Films with (101) faces that contain oxygen: band gap, mean nearest-neighbour distance and surface energy

Using Quantum ESPRESSO 7.5 with PBE, the band gap, mean nearest-neighbour distance and surface energy of 7 films with (101) faces that contain oxygen were calculated, and they are listed in the following table.

<table>
<tr><th>crystal</th><th>crystal structure</th><th>film</th><th>band gap (eV)</th><th>mean nearest-neighbour distance (Å)</th><th>surface energy (J/m²)</th></tr>
<tr><td>TiO2(101)</td><td>rutile</td><td>5.0 Å</td><td>2.52</td><td>1.8029</td><td>0.790</td></tr>
<tr><td>Bi2SeO2(101)</td><td>I4/mmm</td><td>3.7 Å</td><td>1.71</td><td>2.2974</td><td>0.287</td></tr>
<tr><td>La2TeO2(101)</td><td>I4/mmm</td><td>7.9 Å</td><td>1.62</td><td>2.5008</td><td>0.708</td></tr>
<tr><td>Bi2TeO2(101)</td><td>I4/mmm</td><td>7.7 Å</td><td>0.92</td><td>2.3771</td><td>0.375</td></tr>
<tr><td>CuO(101)</td><td>P4_2/mmc</td><td>10.3 Å</td><td>0.00</td><td>1.8992</td><td>0.585</td></tr>
<tr><td>Ca3Cu2Cl2O4(101)</td><td>I4/mmm</td><td>3.8 Å</td><td>0.00</td><td>2.1940</td><td>0.679</td></tr>
<tr><td>HfNbO4(101)</td><td>P4/mmm</td><td>5.8 Å</td><td>0.00</td><td>2.1109</td><td>0.817</td></tr>
</table>

In this table, the surface energy and the band gap show no clear relation.